Table of maximum atomic spin moment and maximum gap near the Fermi level for point defects in crystals that contain zirconium

Listed below are 8 point defects in crystals that contain zirconium together with their maximum atomic spin moment and maximum gap near the Fermi level, as obtained from calculations with HSEsol in the unnamed code. The geometries were not optimized with the present method. They had been relaxed with PBEsol in advance.

```
crystal     crystal structure                               defect  max. spin moment of an atom (μB)  max. gap near the Fermi level (eV)
Zr2AuIrSn2                R3m           Fe-doped, cell of 24 atoms                             2.070                                 0.5
ZrTiO4                 Pmc2_1           Cl-doped, cell of 24 atoms                             0.262                                 3.1
Zr3HfO8                 I-42m           Nb-doped, cell of 24 atoms                             0.475                                 3.3
ZrHf2TiO8               P-42m           Ta-doped, cell of 48 atoms                             0.360                                 4.0
ZrHfTiGeO8                I-4           Nb-doped, cell of 48 atoms                             0.552                                 2.9
ZrTiPb2O6                Pmm2  Ti-on-Pb antisite, cell of 30 atoms                             0.754                                 1.6
SrSc2ZrO6              Pmc2_1    Sc interstitial, cell of 41 atoms                             0.279                                 4.2
Sr2ZrHfO6                I4/m            N-doped, cell of 40 atoms                             0.638                                 3.9
```

The data suggest an inverse link between maximum gap near the Fermi level and maximum atomic spin moment, in the sense that a smaller maximum atomic spin moment is mostly found together with a larger maximum gap near the Fermi level. Against this tendency, Ta-doped ZrHf2TiO8 has a larger maximum gap near the Fermi level than Cl-doped ZrTiO4 (4.0 eV and 3.1 eV) but a larger maximum atomic spin moment (0.360 μB and 0.262 μB). For the rest of the table the mean maximum gap near the Fermi level is 2.4 eV, whereas for the 4 crystals that contain hafnium it is 3.5 eV. Of all crystals listed, the Sc interstitial in SrSc2ZrO6 shows the largest maximum gap near the Fermi level (4.2 eV). At the other end of the range stands Fe-doped Zr2AuIrSn2, with 0.5 eV.